**The elastic constant C12 and elastic constant C44 of crystals that contain copper from calculation**

I calculated the elastic constant C12 and elastic constant C44 of 14 crystals that contain copper with PET-OMat-S, using UPET, and collect the results in the table below.

| crystal | C12 (GPa) | C44 (GPa) |
|---|---|---|
| BaCoCuAs2 (I-4m2) | 25 | 33.32 |
| MgCuN (half-Heusler) | 40 | 0.19 |
| CoCuSn4 (P4/mmm) | 60 | 19.43 |
| Cu2AuSn3 (P-3m1) | 63 | 30.93 |
| TiCu (R-3m) | 88 | 35.40 |
| InCu6Sn (Fm-3m) | 95 | 50.28 |
| Mn2ZnCu (P4/mmm) | 96 | 86.95 |
| TiCuAg2 (P3m1) | 97 | 25.52 |
| Al6CuIrMo (I4mm) | 102 | 47.41 |
| AlCu2Pt (R3m) | 133 | 27.20 |
| ZnNiCuPd (F-43m) | 145 | 89.54 |
| CoCuPt2 (R3m) | 147 | 59.69 |
| GaCoCuRu (P4mm) | 159 | 115.47 |
| Ti2CuRh (P4/mmm) | 161 | 61.23 |

On the whole, the elastic constant C44 rises with the elastic constant C12: where the elastic constant C12 is higher, the elastic constant C44 is mostly higher too. The trend breaks down for AlCu2Pt relative to InCu6Sn. Its elastic constant C12 is higher, at 133 GPa against 95 GPa, but its elastic constant C44 is lower, at 27.20 GPa against 50.28 GPa. Although the elastic constant C12 is almost equal for GaCoCuRu (159 GPa) and Ti2CuRh (161 GPa), the elastic constant C44 is 115.47 GPa for the former and 61.23 GPa for the latter.